# Cobalt interstitials compared by defect formation energy and maximum shift of a host atom

Values for defect formation energy and maximum shift of a host atom of 12 cobalt interstitials come from PET-OMat-S calculations run in UPET 0.3.1.

| crystal | crystal structure | defect | defect formation energy (eV) | max. shift of a host atom (Å) |
|---|---|---|---|---|
| Al6CoRu3 | P3m1 | Co interstitial, cell of 31 atoms | -1.72 | 0.04 |
| Zr4Co4BiSb3 | P-43m | Co interstitial, cell of 25 atoms | 1.52 | 0.08 |
| CoSi2 | I4/mmm | Co interstitial, −1.2% biaxial strain in the (001) plane, cell of 25 atoms | 0.32 | 0.10 |
| CoNiSi4 | Pmmn | Co interstitial, cell of 25 atoms | -0.21 | 0.13 |
| CoNiIrSi6 | Imm2 | Co interstitial, cell of 37 atoms | -0.34 | 0.14 |
| HfCoSi | Imm2 | Co interstitial, −0.75% biaxial strain in the (110) plane, cell of 25 atoms | -1.76 | 0.14 |
| Al5Co2 | P6_3/mmc | Co interstitial, cell of 29 atoms | 0.45 | 0.15 |
| CoAu5Sn6 | P-3m1 | Co interstitial, cell of 37 atoms | -0.01 | 0.19 |
| Co3S4 | Fd-3m | Co interstitial, cell of 29 atoms | 0.42 | 0.39 |
| Co | fcc | Co interstitial, cell of 28 atoms | 4.60 | 0.96 |
| CoNi3Si8 | Pm-3m | Co interstitial, cell of 25 atoms | -0.10 | 2.65 |
| CoNi2Si6 | Immm | Co interstitial, cell of 37 atoms | -0.10 | 2.66 |

At 2.66 Å, the maximum shift of a host atom of the Co interstitial in CoNi2Si6 is the largest here. The maximum shift of a host atom of the Co interstitial in Al6CoRu3, 0.04 Å, is the smallest. There is no clear relation between the maximum shift of a host atom and the defect formation energy in this table. For the 4 entries that contain nickel, the maximum shift of a host atom averages 1.40 Å. The remaining ones average 0.26 Å. All defects are in the neutral state, with energies referenced to the pure elements as the source and sink of atoms.